Using PBE as implemented in the unnamed plane-wave code, we computed the surface energy, work function, mean nearest-neighbour distance and density of states near the Fermi level of 10 films that contain lanthanum. The table below summarizes these values.

| crystal | crystal structure | film | surface energy (J/m²) | work function (eV) | mean nearest-neighbour distance (Å) | DOS within 0.2 eV of the Fermi level (states/eV per atom) |
|---|---|---|---|---|---|---|
| LaY(11-20) | P3m1 | 7.4 Å | 0.90 | 2.799 | 3.49 | 1.9 |
| LaCu2Si2(100) | I4/mmm | 4.2 Å | 1.37 | 3.710 | 2.50 | 0.4 |
| LaAl3Ag(100) | I4mm | 8.7 Å | 1.12 | 3.939 | 2.76 | 0.6 |
| LaInPt(10-10) | P-62m | 6.7 Å | 1.03 | 2.688 | 2.89 | 0.9 |
| La6MgIn(010) | Cm | 7.5 Å | 0.79 | 2.777 | 3.37 | 1.6 |
| LaI(11-20) | NiAs type | 9.9 Å | 0.56 | 2.365 | 3.26 | 0.9 |
| LaIrSi3(100) | I4mm | 4.3 Å | 1.30 | 4.126 | 2.54 | 0.7 |
| La3ScGe3(11-20) | P-6m2 | 11.7 Å | 0.91 | 3.069 | 2.89 | 0.7 |
| LaScTe(100) | P4/nmm | 4.4 Å | 0.86 | 3.146 | 3.13 | 1.7 |
| LaSiGe(100) | I-4m2 | 8.6 Å | 0.89 | 3.142 | 2.67 | 0.5 |

In general, the density of states near the Fermi level is higher where the mean nearest-neighbour distance is larger, although the trend is not strict. An exception is LaAl3Ag(100): its mean nearest-neighbour distance is larger than that of LaIrSi3(100) (2.76 Å against 2.54 Å), yet its density of states near the Fermi level is lower (0.6 states/eV per atom against 0.7 states/eV per atom). Among these crystals, LaY(11-20) has the highest density of states near the Fermi level at 1.9 states/eV per atom, while LaCu2Si2(100) has the lowest at 0.4 states/eV per atom. Of the entries, 3 crystals contain silicon, and their mean density of states near the Fermi level is 0.5 states/eV per atom, whereas the remaining crystals average 1.2 states/eV per atom.